Net spin moment per atom, work function and surface energy of films with (110) faces that contain boron, as calculated

For 10 films with (110) faces that contain boron we calculated the net spin moment per atom, work function and surface energy with PBE in VASP, and the table collects the results.

\begin{tabular}{lrrrrr}
\hline
crystal & crystal structure & film & net moment per atom (μB) & work function (eV) & surface energy (J/m²) \\
\hline
Fe3CoB2(110) & Fmm2 & 3.6 Å & 1.320 & 4.238 & 2.56 \\
FeCoB(110) & Fmmm & 3.6 Å & 1.145 & 4.329 & 2.50 \\
FeCo3B2(110) & Fmm2 & 3.6 Å & 1.029 & 4.394 & 2.47 \\
Fe2CoNiB2(110) & Fmm2 & 5.4 Å & 0.977 & 4.457 & 2.40 \\
FeCoNi2B2(110) & Fmm2 & 7.3 Å & 0.620 & 4.578 & 2.39 \\
FeNi3B2(110) & Fmm2 & 7.3 Å & 0.459 & 4.620 & 2.30 \\
CoNi3B2(110) & Fmm2 & 3.6 Å & 0.256 & 4.649 & 2.26 \\
Co3NiB2(110) & Fmm2 & 7.2 Å & 0.531 & 4.674 & 2.42 \\
CoNiB(110) & Fmmm & 5.4 Å & 0.365 & 4.716 & 2.50 \\
MnFeB8(110) & P2/m & 7.5 Å & 0.042 & 4.952 & 1.76 \\
\hline
\end{tabular}

If you sort by net spin moment per atom, the work function tends to drop as you go along. It is a tendency, not a strict rule. Not every pair fits. For Co3NiB2(110) the net spin moment per atom is 0.531 μB and for FeNi3B2(110) it is 0.459 μB, so Co3NiB2(110) is ahead there. Its work function, however, is larger: 4.674 eV for Co3NiB2(110), 4.620 eV for FeNi3B2(110). The work function is largest for MnFeB8(110) (4.952 eV) and smallest for Fe3CoB2(110) (4.238 eV).